# Table of transverse speed of sound, Poisson's ratio and shear modulus for crystals of space group P3m1 that contain nitrogen

Below are the transverse speed of sound, Poisson's ratio and shear modulus of 11 crystals of space group P3m1 that contain nitrogen. None of these numbers are measured. They come from PET-OMat-S calculations done in UPET.

```
crystal,transverse speed of sound (km/s),Poisson's ratio,shear modulus (GPa)
VWN2,4.5,0.23,233.34
TaNb2CN2,4.4,0.24,190.06
Ta2Mo3CN4,4.1,0.27,185.63
WPN,3.7,0.27,135.76
Zr2Hf2NbVN6,3.6,0.28,124.74
Ti2NbVCr2N6,4.4,0.29,122.34
InB2N3,4.2,0.30,97.69
W3MoN4,2.5,0.38,77.95
GaInN2,3.5,0.26,76.68
Y4AlGa3N8,3.0,0.34,43.73
TaVN2,2.0,0.43,34.34
```

Looking at the Poisson's ratio, the range runs from 0.23 for VWN2 up to 0.43 for TaVN2. The Poisson's ratio and the shear modulus broadly run in opposite directions here. A higher Poisson's ratio usually means a lower shear modulus, though not in every case. Zr2Hf2NbVN6 and GaInN2 are a case where the trend breaks. Although Zr2Hf2NbVN6 has the higher Poisson's ratio, at 0.28 versus 0.26, its shear modulus is higher, at 124.74 GPa versus 76.68 GPa.